Calculated electron affinity and band gap for films that contain aluminium

Listed are 14 films that contain aluminium with their electron affinity and band gap, as calculated in Quantum ESPRESSO with PBEsol.

```
crystal              crystal structure                     film  electron affinity (eV)  band gap (eV)
AlAuS3(010)                         Cc                   22.5 Å                     5.8          0.261
Al5As2P3(110)                        –  10 Å, As at the surface                     4.7          0.749
AlIn2Cu3O6(100)                   C2/m                   15.2 Å                     4.6          0.427
AlGaO3(10-11)                      R-3                   16.1 Å                     4.3          2.731
AlAs(110)                            –   8 Å, As at the surface                     4.3          1.042
InAlN2(11-20)                      R3m                    6.6 Å                     4.3          1.014
Al2Ga4SbAsP4(11-20)                  –   8 Å, As at the surface                     4.3          0.928
Al2Ga4Sb3As3(11-20)                  –   8 Å, Sb at the surface                     4.1          0.432
AlIn2P3(100)                      Imm2                    8.1 Å                     4.1          1.342
AlSb(11-20)                   wurtzite                   13.1 Å                     3.9          1.020
Al5Ga3In2N10(11-20)                  –   8 Å, In at the surface                     3.9          1.371
ScAlO3(11-20)                      R3c                    5.1 Å                     2.9          3.614
Al5InO9(0001)                        –  13 Å, In at the surface                     2.4          2.046
ScAlN2(001)                   I4_1/amd                    6.3 Å                     2.4          1.460
```

In most pairs of crystals, the one with the larger electron affinity had the smaller band gap. Against this tendency, AlGaO3(10-11) had a larger electron affinity than AlSb(11-20) (4.3 eV and 3.9 eV) but a larger band gap (2.731 eV and 1.020 eV).

Likewise, AlAs(110) had a larger electron affinity than Al2Ga4Sb3As3(11-20) (4.3 eV against 4.1 eV), while the band gap of AlAs(110) (1.042 eV) was larger than that of Al2Ga4Sb3As3(11-20) (0.432 eV). A mean band gap of 2.204 eV was found for the 4 crystals that contain oxygen, and of 0.962 eV for the others.